# Basal-plane lattice thermal conductivity at 300 K and lattice parameter a for a set of crystals of space group P3m1 that contain antimony

In the table below, 9 crystals of space group P3m1 that contain antimony are listed together with their basal-plane lattice thermal conductivity at 300 K and lattice parameter a, which were calculated with PBEsol using VASP.

| crystal | basal-plane lattice thermal conductivity at 300 K (W/(m K)) | a (Å) |
|---|---|---|
| B3SbAsP | 196.71 | 3.431 |
| In3SbAsP | 10.08 | 4.355 |
| Ga2InSb2P | 6.76 | 4.271 |
| Al3SbP2 | 31.28 | 4.022 |
| AlGa3Sb4 | 24.26 | 4.320 |
| Ga3SbAsP | 19.93 | 4.057 |
| Al3SbAsP | 29.72 | 4.076 |
| Al2BSbP2 | 63.90 | 3.804 |
| AlGa2Sb2P | 19.93 | 4.179 |

B3SbAsP is found to have the highest basal-plane lattice thermal conductivity at 300 K in the table (196.71 W/(m K)), while Ga2InSb2P has the lowest (6.76 W/(m K)). A higher basal-plane lattice thermal conductivity at 300 K tends to go with a smaller lattice parameter a in this table. AlGa3Sb4 and Ga3SbAsP run against this tendency. Although AlGa3Sb4 has the higher basal-plane lattice thermal conductivity at 300 K (24.26 W/(m K), compared with 19.93 W/(m K) for Ga3SbAsP), its lattice parameter a of 4.320 Å is larger than the 4.057 Å of Ga3SbAsP. Along B3SbAsP 196.71 W/(m K), Al3SbAsP 29.72 W/(m K), Ga3SbAsP 19.93 W/(m K), In3SbAsP 10.08 W/(m K), where only one element moves down its group, each step is accompanied by a fall in the basal-plane lattice thermal conductivity at 300 K.